# Computed minimum direct gap, surface energy, electron affinity and mean nearest-neighbour distance for films with (110) faces that contain iodine

Calculated minimum direct gap, surface energy, electron affinity and mean nearest-neighbour distance for 7 films with (110) faces that contain iodine follow. Method: PBE, program: VASP.

| crystal | crystal structure | film | minimum direct gap (eV) | surface energy (J/m²) | electron affinity (eV) | mean nearest-neighbour distance (Å) |
|---|---|---|---|---|---|---|
| KI(110) | CsCl type | 12.3 Å | 3.0 | 0.1 | 2.00 | 3.70 |
| TlI(110) | rock salt | 12.6 Å | 2.1 | 0.1 | 3.22 | 3.45 |
| KTlI2(110) | P4/mmm | 12.2 Å | 2.8 | 0.1 | 2.65 | 3.58 |
| Cs2SnI4Br2(110) | Imm2 | 20.6 Å | 0.7 | 0.0 | 5.12 | 3.07 |
| CsI(110) | CsCl type | 13.2 Å | 3.3 | 0.1 | 1.60 | 3.99 |
| NaAlAsI(110) | Fmmm | 11.7 Å | 0.7 | 0.2 | 3.65 | 2.66 |
| LiI(110) | rock salt | 4.3 Å | 3.9 | 0.1 | 2.17 | 2.69 |

Electron affinity and minimum direct gap tend to move in opposite directions: where electron affinity is larger, minimum direct gap is usually smaller. Compare LiI(110) and KI(110): electron affinity is 2.17 eV and 2.00 eV, minimum direct gap is 3.9 eV and 3.0 eV. So LiI(110) has the larger electron affinity but the larger minimum direct gap. At the top of the electron affinity range is Cs2SnI4Br2(110) with 5.12 eV. At the bottom is CsI(110) with 1.60 eV.